We start from a table of 15 crystals of three elements. The columns give the density, formation energy and Fermi velocity, which were obtained from PBEsol calculations run in GPAW. The mean atomic mass is not a result of the calculations. It follows directly from the chemical formula.

```
crystal  structure  density (g/cm³)  mean atomic mass (u)  formation energy (eV/atom)  mean Fermi velocity (×10⁵ m/s)
TaCo2Ir     P4/mmm             16.0                 122.8                     -0.4104                           3.114
LaMnAu2     P4/mmm             12.1                 146.9                     -0.3033                           4.437
NiCuRu2       P3m1             10.9                  81.1                      0.1257                           3.162
GaCu2Bi      P-6m2              9.4                 101.4                      0.0562                          10.531
In2CuAg       Pmm2              9.0                 100.3                      0.0874                           9.678
MnCoNi2       Pmmm              8.9                  57.8                      0.0090                           2.082
TiNbMo2       P2/m              8.7                  83.2                     -0.0775                           3.882
TiCu2Mo       P4mm              8.2                  67.7                      0.0930                           2.147
CuBiS2        Amm2              7.1                  84.2                     -0.1679                           4.424
GePbAs2        R3m              6.5                 107.4                      0.1947                           7.200
TiMoSi2       Pmm2              5.8                  50.0                     -0.4648                           5.128
TiVN2        P-3m1              5.8                  31.7                     -1.3755                           2.600
MgGaCd       I-4m2              5.0                  68.8                      0.1489                          11.115
CaCuSe2     P4/mmm              4.9                  65.4                     -0.8916                           6.734
Li2CdSi      P-6m2              3.6                  38.6                      0.2871                           8.005
```

The highest density in the table belongs to TaCo2Ir (16.0 g/cm³). The lowest belongs to Li2CdSi (3.6 g/cm³). In most rows, the mean atomic mass is higher when the density is higher. This is a tendency rather than a strict rule.

Compare NiCuRu2 and GePbAs2. NiCuRu2 has the higher density, 10.9 g/cm³ against 6.5 g/cm³. But its mean atomic mass, 81.1 u, is lower than the 107.4 u of GePbAs2. With a volume per atom of 27.5 Å³ against 12.4 Å³ for NiCuRu2, the roomier structure of GePbAs2 makes it the less dense crystal, even though its atoms are heavier. Here is one more exception to the tendency. Compare MnCoNi2 (density: 8.9 g/cm³, mean atomic mass: 57.8 u) with CuBiS2 (density: 7.1 g/cm³, mean atomic mass: 84.2 u). Of the two, MnCoNi2 has the higher density, but its mean atomic mass is lower. Density is mean atomic mass over volume per atom. The atoms of CuBiS2 are heavier, but they also take up more room (19.6 Å³ against 10.8 Å³ for MnCoNi2), and that makes CuBiS2 the less dense one.